For 8 point defects in crystals that contain lead, the substitution energy and distance to the site's neighbours were calculated with MACE-MPA-0 using MACE, and the results are collected in the table.

\begin{tabular}{lrrrr}
\hline
crystal & crystal structure & defect & substitution energy (eV) & mean distance to neighbours (Å) \\
\hline
SrYPb6 & Fm-3m & Sn-doped, cell of 32 atoms & -0.1 & 3.46 \\
Pb4SeS3 & R-3m & Br-doped, cell of 32 atoms & -0.2 & 3.18 \\
PbTe & rock salt & Er-doped, cell of 32 atoms & -2.1 & 3.14 \\
La2PbS4 & I-42d & Al-doped, cell of 28 atoms & -0.5 & 2.97 \\
GaHg2PtPb2 & R-3m & Al-doped, cell of 24 atoms & 0.2 & 2.91 \\
PbO2 & Pa-3 & Se-doped, cell of 24 atoms & 2.5 & 2.72 \\
Mg6SnPbO2 & Fm-3m & S-doped, cell of 30 atoms & 3.7 & 2.46 \\
Si5Pb & P3m1 & Ga-doped, cell of 24 atoms & -1.2 & 2.39 \\
\hline
\end{tabular}

The distance to the site's neighbours did not follow the substitution energy in any clear way across these crystals. In this set, the substitution energy was highest for S-doped Mg6SnPbO2, with 3.7 eV, and lowest for Er-doped PbTe, with -2.1 eV.

Each defect was neutral, and its energy was calculated for exchange of atoms with the pure elements.